Using VASP with PBEsol, I obtained the density of states near the Fermi level and outward shift of the neighbours of 17 point defects in crystals that contain niobium, listed in the table below.

```
crystal	crystal structure	defect	DOS within 0.4 eV of the Fermi level (states/eV per atom)	mean outward shift of neighbours (Å)
TiNbAlC	P-3m1	C vacancy (next to 6 Ti), cell of 31 atoms	0.44	0.1
NbPd3	I4/mmm	Nb vacancy, cell of 35 atoms	0.57	0.0
HfTa2NbC4	I4/mmm	Nb-on-Ta antisite, cell of 32 atoms	0.29	0.0
NbSi2C3	P3m1	Si vacancy (site 2 of 2), cell of 23 atoms	0.27	0.2
NbCr2MoN2	P4mm	N vacancy (next to 1 Cr, 4 Mo and 1 Nb), cell of 23 atoms	0.50	-0.1
TaNbCN	R3m	C vacancy, cell of 27 atoms	0.35	0.0
NbIrRu2	P4/mmm	Ir vacancy, cell of 31 atoms	0.93	0.0
Ti2NbWO8	Cmmm	O vacancy (next to 1 Nb and 2 Ti), cell of 23 atoms	0.52	0.3
TaNbN	P31m	N vacancy (site 2 of 2), cell of 26 atoms	0.46	0.0
TaNbAl6	C2/m	Nb-on-Al antisite (next to 8 Al, 3 Nb and 1 Ta), cell of 24 atoms	0.33	0.0
NbAl12	Im-3	Al vacancy, cell of 25 atoms	0.50	0.0
Nb3Pb	Pm-3n	Pb vacancy, cell of 31 atoms	1.20	-0.1
NbW3	Cmmm	W vacancy (8-fold site), cell of 35 atoms	0.58	0.0
TiNbMoSi6	P2	Nb-on-Ti antisite, cell of 36 atoms	0.34	0.0
TaNb2Al12Mo	Pmmm	Mo-on-Nb antisite, cell of 32 atoms	0.34	0.0
NbAl6W	Cmmm	Al vacancy (site 2 of 3), cell of 31 atoms	0.18	-0.1
Sr2NbRuO6	I4/m	Nb-on-Sr antisite, cell of 30 atoms	0.22	-0.1
```

In this set, the density of states near the Fermi level is highest for the Pb vacancy in Nb3Pb and lowest for the Al vacancy in NbAl6W. Within this set, the density of states near the Fermi level and the outward shift of the neighbours vary without any evident connection.